# Minimum direct gaps in crystals of two elements

Calculations with TASK in GPAW 26.7.0 provide the minimum direct gaps of the 14 crystals of two elements compiled below. The calculations used structures previously relaxed with r2SCAN. The mean atomic mass is not a result of the calculations but follows directly from the chemical formula.

| crystal | mean atomic mass (u) | minimum direct gap (eV) |
|---|---|---|
| CdTe (zinc blende) | 120 | 1.9 |
| TlCl (rock salt) | 120 | 4.2 |
| Os2Ge3 (P-4c2) | 120 | 1.1 |
| GeTe (R3m) | 100 | 1.1 |
| CdSe (wurtzite) | 96 | 2.0 |
| AuP2 (P2_1/c) | 86 | 0.5 |
| Ga2Se3 (I4_1md) | 75 | 3.2 |
| SnS2 (Fd-3m) | 61 | 2.1 |
| CeO2 (fluorite) | 57 | 2.5 |
| MgSe (P4_2/mnm) | 52 | 5.2 |
| Si3Ge2 (C2/m) | 46 | 1.4 |
| ZrO2 (Pca2_1) | 41 | 5.1 |
| Si11Sn (Pmm2) | 36 | 0.8 |
| MgC2 (rutile) | 16 | 3.7 |

The minimum direct gap of MgSe, 5.2 eV, is the largest minimum direct gap in the set. At the other end lies AuP2, with 0.5 eV. The minimum direct gap shows no systematic dependence on the mean atomic mass among these crystals. For the 3 crystals that contain germanium, the minimum direct gap averages 1.2 eV. The other crystals average 2.8 eV.